The table lists outward shift of the neighbours and maximum shift of a host atom for 11 germanium vacancies, calculated with PET-OMAD-S in UPET.

| crystal | crystal structure | defect | mean outward shift of neighbours (Å) | max. shift of a host atom (Å) |
|---|---|---|---|---|
| In2GeTe4 | – | Ge vacancy, sheet, cell of 27 atoms | −0.10 | 0.4 |
| GeSb2Te4 | R-3m | Ge vacancy, cell of 27 atoms | −0.06 | 0.3 |
| SiGe3 | Cm | Ge vacancy (site 8 of 9), cell of 35 atoms | −0.41 | 0.5 |
| Ge3Sn | Pmn2_1 | Ge vacancy (site 5 of 6), cell of 31 atoms | −0.38 | 0.5 |
| Si7Ge | R3 | Ge vacancy, cell of 31 atoms | −0.47 | 1.2 |
| Ge6Te3SeS2 | P1 | Ge vacancy (site 5 of 6), cell of 23 atoms | 0.00 | 0.5 |
| SiGe | Imm2 | Ge vacancy, +1.2% biaxial strain in the (110) plane, cell of 31 atoms | −0.40 | 0.5 |
| Ge | P6_3/mmc | Ge vacancy (site 1 of 2), cell of 71 atoms | −0.47 | 0.6 |
| W2Ge3 | I4/mmm | Ge vacancy (14-fold site), cell of 24 atoms | −0.01 | 0.2 |
| GeSn | P3m1 | Ge vacancy (site 3 of 4), cell of 31 atoms | −0.42 | 0.9 |
| GeSe | – | Ge vacancy, sheet, cell of 35 atoms | 0.10 | 0.2 |

The 3 crystals that contain silicon have a mean outward shift of the neighbours of −0.43 Å. The others average −0.17 Å. As a rule, though not without exceptions, a crystal with a larger maximum shift of a host atom has a smaller outward shift of the neighbours. Not every pair follows this. For the Ge vacancy in Ge6Te3SeS2 the maximum shift of a host atom is 0.5 Å, for the Ge vacancy in In2GeTe4 it is 0.4 Å, yet the outward shift of the neighbours of the Ge vacancy in Ge6Te3SeS2, at 0.00 Å, is larger than the −0.10 Å of the Ge vacancy in In2GeTe4.